The table below lists the work function and density of states near the Fermi level of 17 films that contain nickel. All values were calculated with revPBE in SIESTA 5.4.2. Before these calculations, the crystal structures had been relaxed with PBEsol.

| crystal | crystal structure | film | work function (eV) | DOS within 0.2 eV of the Fermi level (states/eV per atom) |
|---|---|---|---|---|
| TiNi4W(100) | C2/m | 11.6 Å | 4.4 | 0.9 |
| CoNiSiGe(100) | P2_1 | 9.0 Å | 4.3 | 0.5 |
| Ni2SiGe(010) | Pmc2_1 | 5.6 Å | 4.0 | 0.7 |
| FeCoNi(100) | I4mm | 3.7 Å | 3.7 | 1.1 |
| NiPtSi2(110) | P4mm | 9.2 Å | 4.6 | 0.2 |
| NiRuGe2(001) | P2_1 | 14.2 Å | 4.2 | 0.5 |
| NiSi2(110) | fluorite | 15.2 Å | 4.5 | 0.3 |
| Fe4Ni(100) | C2/m | 11.5 Å | 3.6 | 0.9 |
| Ni2CuSi3(111) | – | 12 Å, Cu at the surface | 3.7 | 0.3 |
| MnNi(110) | CsCl type | 12.2 Å | 4.3 | 0.6 |
| Al2CoNi(010) | Pmc2_1 | 4.9 Å | 3.5 | 0.5 |
| Fe3Ni(111) | Cu3Au type | 4.1 Å | 4.6 | 1.0 |
| CrNi3(100) | I4/mmm | 5.2 Å | 4.2 | 1.5 |
| NiPdSi2(100) | Pmn2_1 | 6.8 Å | 4.4 | 0.4 |
| NiSi(100) | Pnma | 7.7 Å | 4.6 | 0.6 |
| CoNiSi2(001) | P2_1 | 13.3 Å | 4.5 | 0.5 |
| Ni2Si(100) | Pnma | 4.9 Å | 4.5 | 0.8 |

The lowest density of states near the Fermi level in this set, 0.2 states/eV per atom, belongs to NiPtSi2(110), and the highest density of states near the Fermi level, 1.5 states/eV per atom, belongs to CrNi3(100). The density of states near the Fermi level does not follow the work function in any clear way for the crystals listed here.